**Crystals that contain nickel: calculated net spin moment per atom and band gap**

The net spin moment per atom and band gap given below for 8 crystals that contain nickel were obtained from mBJ calculations performed with VASP 6.6.1. The atomic positions and cell parameters used were those obtained from a previous PBEsol relaxation. Unlike the other columns, the mean atomic mass is obtained from the formula alone and not from the calculations.

| crystal | structure | net moment per atom (μB) | band gap (eV) | mean atomic mass (u) |
|---|---|---|---|---|
| Ni3TeO6 | R3 | 0.20 | 1.9 | 39.97 |
| ZnNi3O4 | R-3m | 0.00 | 3.7 | 38.18 |
| Ti2MnNiO6 | R3 | 0.70 | 1.7 | 30.54 |
| TiNi4SiO8 | F-43m | 0.57 | 3.4 | 31.34 |
| TiNiO3 | R-3 | 0.40 | 3.0 | 30.91 |
| NiO | R-3m | 0.00 | 4.5 | 37.35 |
| TiNi4SnO8 | F-43m | 0.57 | 2.5 | 37.81 |
| InNi2SbO6 | R3 | 0.00 | 2.1 | 45.00 |

A similar mean atomic mass does not imply a similar net spin moment per atom: ZnNi3O4 and TiNi4SnO8 have a mean atomic mass of 38.18 u and 37.81 u respectively, whereas their net spin moments per atom are 0.00 μB and 0.57 μB. As a rule, though not in every case, the net spin moment per atom is smaller for crystals whose mean atomic mass is higher. Ni3TeO6 and NiO provide a counterexample. The mean atomic mass of Ni3TeO6 is higher (39.97 u against 37.35 u), but the net spin moment per atom of Ni3TeO6 is larger (0.20 μB against 0.00 μB).